# Calculated mean nearest-neighbour distance and density for crystals of space group Imm2

We use SIESTA 5.4.2 to calculate, with PBEsol, the mean nearest-neighbour distance and density of 9 crystals of space group Imm2. The table collects the results. The mean atomic mass does not come from the calculations. It follows from the formula.

```
crystal      mean nearest-neighbour distance (Å)  density (g/cm³)  mean atomic mass (u)
Na5LiS3                                    2.708             1.83                 24.23
Al2BP3                                     2.129             2.50                 26.28
GaFe2N3                                    1.844             6.17                 37.24
AlGa2InAsP3                                2.412             4.14                 56.14
LaZn2Si2                                   2.589             5.95                 65.17
Be4CdTe4S                                  2.337             5.12                 69.09
Ta4Nb4P7C                                  2.439             9.12                 82.77
AlGa2Sb3                                   2.662             5.04                 88.62
ReSnTe2S2                                  2.536             6.23                104.04
```

In this table, the mean nearest-neighbour distance and the mean atomic mass show no clear relation. The mean nearest-neighbour distance ranges from 1.844 Å for GaFe2N3 to 2.708 Å for Na5LiS3.

Keep in mind that calculations like these do not reveal whether the crystals can all be made. Some of them exist only on paper.